The work function and density of states near the Fermi level of 7 films that contain silicon follow, all computed in SIESTA with WC. All structures were relaxed with PBE before these calculations.

```json
[
  {"crystal": "TiVCo2Si2(010)", "crystal structure": "P2_1/m", "film": "3.6 Å", "work function (eV)": 4.5, "DOS within 0.2 eV of the Fermi level (states/eV per atom)": 0.911},
  {"crystal": "TiTaSi4(110)", "crystal structure": "C2/m", "film": "10.3 Å", "work function (eV)": 3.4, "DOS within 0.2 eV of the Fermi level (states/eV per atom)": 0.461},
  {"crystal": "Si2GeC(11-20)", "crystal structure": "R3m", "film": "6.9 Å", "work function (eV)": 4.4, "DOS within 0.2 eV of the Fermi level (states/eV per atom)": 0.290},
  {"crystal": "WSiGe(100)", "crystal structure": "I4mm", "film": "9.9 Å", "work function (eV)": 4.7, "DOS within 0.2 eV of the Fermi level (states/eV per atom)": 0.581},
  {"crystal": "HfTaSi(110)", "crystal structure": "Fmmm", "film": "8.9 Å", "work function (eV)": 3.7, "DOS within 0.2 eV of the Fermi level (states/eV per atom)": 0.758},
  {"crystal": "HfCo2Si2(100)", "crystal structure": "I4/mmm", "film": "3.7 Å", "work function (eV)": 4.5, "DOS within 0.2 eV of the Fermi level (states/eV per atom)": 0.873},
  {"crystal": "Pt2Si(100)", "crystal structure": "I4/mmm", "film": "7.9 Å", "work function (eV)": 5.2, "DOS within 0.2 eV of the Fermi level (states/eV per atom)": 0.546}
]
```

Sorted by work function, the crystals show no clear pattern in density of states near the Fermi level. The work function ranges from 3.4 eV for TiTaSi4(110) to 5.2 eV for Pt2Si(100).